**A table of computed density of states near the Fermi level and net spin moment per atom for crystals that contain manganese**

The table lists 8 crystals that contain manganese with their density of states near the Fermi level and net spin moment per atom. We calculated these values with PBEsol, using SIESTA 5.4.2. Before computing these properties, we relaxed each structure with PBE.

| crystal | DOS within 0.2 eV of the Fermi level (states/eV per atom) | net moment per atom (μB) |
|---|---|---|
| Mn2CdFe4Sn (R-3m) | 1.2 | 1.841 |
| Mn3Fe2 (I4/mmm) | 1.2 | 1.423 |
| TaNbMn2Ru4 (R-3m) | 0.7 | 1.018 |
| Mn2ZnAl (P4/mmm) | 0.7 | 1.326 |
| CsMn2P2 (I4/mmm) | 0.7 | 0.724 |
| MnGaGe (P4/nmm) | 0.6 | 0.708 |
| TiMn2B6 (R-3m) | 0.4 | 0.430 |
| LaMnO3 (cubic perovskite) | 0.2 | 0.728 |

- A similar net spin moment per atom does not imply a similar density of states near the Fermi level here. CsMn2P2 and LaMnO3 have net spin moments per atom of 0.724 μB and 0.728 μB but densities of states near the Fermi level of 0.7 states/eV per atom and 0.2 states/eV per atom.
- Crystals with a larger net spin moment per atom tend to have a higher density of states near the Fermi level. The trend is not strict.
- An exception appears for LaMnO3 and MnGaGe. Their net spin moments per atom are 0.728 μB and 0.708 μB, so the net spin moment per atom of LaMnO3 is larger. Their densities of states near the Fermi level are 0.2 states/eV per atom and 0.6 states/eV per atom, so the density of states near the Fermi level of LaMnO3 is lower.